**Results for films that contain tantalum: work function and density of states near the Fermi level**

We calculate work function and density of states near the Fermi level for 19 films that contain tantalum with r2SCAN, running GPAW 26.7.0, and list the results below. We take structures that were relaxed beforehand with PBE, not with the method of these calculations.

```
crystal          crystal structure                    film  work function (eV)  DOS within 0.2 eV of the Fermi level (states/eV per atom)
TaC(001)                 rock salt                  17.9 Å                3.54                                                      0.314
TaVO4(100)                    Cmmm                  13.2 Å                4.56                                                      0.333
TaNbWGe6(001)                    –  14 Å, W at the surface                4.69                                                      0.464
Sr2LaTaAs4(100)               C2/m                   7.1 Å                1.91                                                      0.506
Ta2NbGe6(001)                 C222                  20.4 Å                4.45                                                      0.534
TaSi2(0001)                 P6_422                   4.4 Å                4.34                                                      0.542
TaAl(010)                     Cmmm                  10.5 Å                4.08                                                      0.555
TaSiGe(0001)                P3_212                  13.4 Å                4.36                                                      0.597
Ta2Al3In3(100)                   –  8 Å, In at the surface                4.33                                                      0.597
TaVP2(010)                    Imm2                   8.2 Å                4.89                                                      0.627
TaAlRu2(110)                     –  8 Å, Ta at the surface                5.03                                                      0.691
TaWMo2(010)                      –   9 Å, W at the surface                4.62                                                      0.696
Ta2Al3Pd3(100)                   –  8 Å, Pd at the surface                4.52                                                      0.761
Ta2Si(101)                  I4/mcm                   5.9 Å                3.91                                                      0.813
TiTaSi2(11-20)                R-3m                   5.4 Å                4.51                                                      0.813
TaVC(11-20)                   P3m1                   4.5 Å                3.70                                                      0.851
TaW(110)                 CsCl type                   6.9 Å                4.85                                                      0.878
TiTa2W3(100)                  P2/m                   8.4 Å                3.87                                                      1.087
TiTa(0001)                       –  9 Å, Ta at the surface                4.99                                                      1.687
```

Among these crystals, TaAlRu2(110) shows the largest work function (5.03 eV), while Sr2LaTaAs4(100) shows the smallest (1.91 eV). We find no clear link between the density of states near the Fermi level and the work function for these crystals.